For 11 crystals of space group Pm, the table shows density, volume per atom and formation energy. These are results of optB88-vdW calculations run in SIESTA. The column of mean atomic mass needs no calculation, only the formula.

| crystal | density (g/cm³) | mean atomic mass (u) | volume per atom (Å³) | formation energy (eV/atom) |
|---|---|---|---|---|
| Ti2I2BrCl3 | 3.8 | 67.0 | 29.20 | -1.716 |
| Zn2CdGeO4 | 6.0 | 47.5 | 13.21 | -1.524 |
| Zn2CdSnO4 | 6.3 | 53.2 | 13.93 | -1.510 |
| Zn2CdCuO4 | 6.0 | 46.3 | 12.82 | -1.358 |
| ZrTiSe3S3 | 4.4 | 59.0 | 22.03 | -1.179 |
| Pt3IrSi3Ge | 12.2 | 116.8 | 15.85 | -0.531 |
| Re4Se3S5 | 8.2 | 95.2 | 19.30 | -0.417 |
| Ni3PtSi2Ge2 | 8.4 | 71.6 | 14.10 | -0.361 |
| Ni2Pd4Ge2Sn | 9.7 | 89.7 | 15.31 | -0.352 |
| Ni2Pd4GeSn2 | 9.7 | 94.8 | 16.22 | -0.296 |
| Nb2W2Te7Se | 7.9 | 127.1 | 26.65 | -0.258 |

Pt3IrSi3Ge has the highest density in the table, at 12.2 g/cm³, and Ti2I2BrCl3 the lowest, at 3.8 g/cm³. A higher formation energy tends to go with a higher density, though not in every case.

Nb2W2Te7Se and Pt3IrSi3Ge are an exception. The formation energy of Nb2W2Te7Se, -0.258 eV/atom, exceeds that of Pt3IrSi3Ge, -0.531 eV/atom, yet the density of Nb2W2Te7Se is lower: 7.9 g/cm³ against 12.2 g/cm³. Taking the 5 crystals that contain germanium, the density averages 9.2 g/cm³, against 6.1 g/cm³ for the remainder.